The table covers 7 crystals of two elements. Its columns give the volume per atom and shortest interatomic distance, computed with PBE in the unnamed code.

```
crystal             volume per atom (Å³)  shortest distance (Å)
MoS2 (fluorite)                    17.54                   2.58
BaS (rock salt)                    33.21                   3.21
ZnCu (CsCl type)                   13.02                   2.57
CsBr (zinc blende)                 68.74                   3.55
Ga2O3 (Cc)                         14.56                   1.80
LaN (zinc blende)                  22.10                   2.43
SbAs (NiAs type)                   25.12                   2.94
```

The shortest interatomic distance ranges from 1.80 Å for Ga2O3 to 3.55 Å for CsBr. Compare the shortest interatomic distance with the volume per atom. In most cases the crystal whose shortest interatomic distance is larger also has the larger volume per atom. Compare MoS2 and LaN. MoS2 has the larger shortest interatomic distance, 2.58 Å against 2.43 Å. But its volume per atom, 17.54 Å³, is smaller than the 22.10 Å³ of LaN.

PBE usually gives volumes slightly larger than measured. Densities therefore come out slightly too low.